Computed density of states near the Fermi level and change in volume per atom of selected point defects in crystals that contain molybdenum

Below are the density of states near the Fermi level and change in volume per atom of 11 point defects in crystals that contain molybdenum. All values were calculated with PBE in Quantum ESPRESSO.

| crystal | crystal structure | defect | DOS within 0.4 eV of the Fermi level (states/eV per atom) | change in volume (%) |
|---|---|---|---|---|
| WMoN2 | P3m1 | 25% In | 0.29 | 6.77 |
| W3MoB8 | P3m1 | 3.12% O | 0.31 | 0.82 |
| TaMoN | P4/nmm | F-doped, cell of 24 atoms | 0.34 | 1.94 |
| CrMoB4 | R-3m | 4.17% P | 0.37 | 2.74 |
| TaW2MoP4 | Pmm2 | 25% Nb | 0.42 | 1.08 |
| VMoN2 | P-3m1 | Ti-doped, cell of 32 atoms | 0.45 | -0.31 |
| TiMo3CN3 | P3m1 | 16.7% B | 0.48 | 2.55 |
| NbMo2 | Fmmm | 25% Ta | 0.61 | 0.14 |
| Ta2NbMo4 | Fmm2 | 12.5% W | 0.68 | 0.10 |
| AlPtMo6 | Pm-3 | Zn-doped, cell of 32 atoms | 0.72 | -0.12 |
| Ru5Mo3 | Pmm2 | W-doped, +3% biaxial strain in the (001) plane, cell of 32 atoms | 1.01 | -0.03 |

Crystals with a higher density of states near the Fermi level mostly have a smaller change in volume per atom. TiMo3CN3 with 16.7% B goes against this tendency: its density of states near the Fermi level is higher than that of W3MoB8 with 3.12% O (0.48 states/eV per atom against 0.31 states/eV per atom), yet its change in volume per atom is larger (2.55 % against 0.82 %). The change in volume per atom ranges from -0.31 % for Ti-doped VMoN2 to 6.77 % for WMoN2 with 25% In. On average, the change in volume per atom is 2.74 % for the 4 crystals that contain nitrogen and 0.68 % for the rest.